**Tabulated density and volume per atom of crystals of four elements**

The table below lists the density and volume per atom of 19 crystals of four elements, as calculated with PBEsol in CP2K.

```
crystal	density (g/cm³)	volume per atom (Å³)
CsLiCrO4 (F-43m)	3.142	19.32
Al2In5As5P2 (R3m)	4.782	26.41
ZnCdSeS (P3m1)	5.034	23.82
Y2Sc2AlN5 (R3m)	5.076	11.93
AlGaInN3 (Pmm2)	5.626	12.47
SiGeSn2O8 (Imm2)	6.028	10.70
Zn2CdHgSe4 (R3m)	6.096	25.87
K2TaSbO6 (Fm-3m)	6.177	12.82
CoIrRu2Si8 (R-3m)	6.485	14.47
TiCo2MoSi2 (Pmn2_1)	7.073	12.44
LaAl2BiO6 (P4/mmm)	7.595	10.88
NbSnPb2O6 (P4mm)	7.990	15.00
Ti2SnPb3O9 (P4/mmm)	8.398	12.92
LuYNi2Sb2 (P-4m2)	8.434	20.50
Ta2Au2P3Cl3 (Amm2)	8.532	18.59
ZrHfPb2O6 (I4mm)	9.043	14.33
Ti3Pt3SiGe2 (C222_1)	9.663	17.23
Co3PdPt2O6 (C2/m)	10.479	10.16
ScRe5Sn2C2 (I4/mmm)	14.159	14.51
```

The volume per atom and the density of these crystals do not appear to be related in any clear way. For reference, density is given by the mean atomic mass over the volume per atom. Expressing mass in u and volume in Å³ and multiplying by 1.6605 yields the density in g/cm³. A mean density of 9.144 g/cm³ is obtained for the 4 crystals that contain tin, against 6.882 g/cm³ for all others.